For 6 crystals that contain boron, formation energy, volume per atom and density were computed with GPAW at the PBEsol level and are collected below. Mean atomic masses follow directly from the chemical formulae and were not computed.

| crystal | formation energy (eV/atom) | volume per atom (Å³) | mean atomic mass (u) | density (g/cm³) |
|---|---|---|---|---|
| LiAgB2C2 (P-3m1) | 0.0206 | 8.7 | 26.7 | 5.13 |
| Mg2ReB6 (P6/mmm) | -0.0918 | 9.1 | 33.3 | 6.10 |
| Al3BN4 (P3m1) | -1.1706 | 9.4 | 18.5 | 3.25 |
| Hf4TiB5 (Immm) | -0.3820 | 13.4 | 81.6 | 10.14 |
| GaBAs2 (R3m) | 0.0586 | 18.2 | 57.6 | 5.27 |
| AlB3Sb4 (P-43m) | 0.4093 | 20.5 | 68.3 | 5.55 |

- We find the smallest volume per atom for LiAgB2C2, 8.7 Å³, and the largest for AlB3Sb4, 20.5 Å³.
- Where the volume per atom is larger, the mean atomic mass is usually higher too.
- Compared with LiAgB2C2, Al3BN4 has a larger volume per atom (9.4 Å³ versus 8.7 Å³) and yet a lower mean atomic mass (18.5 u versus 26.7 u).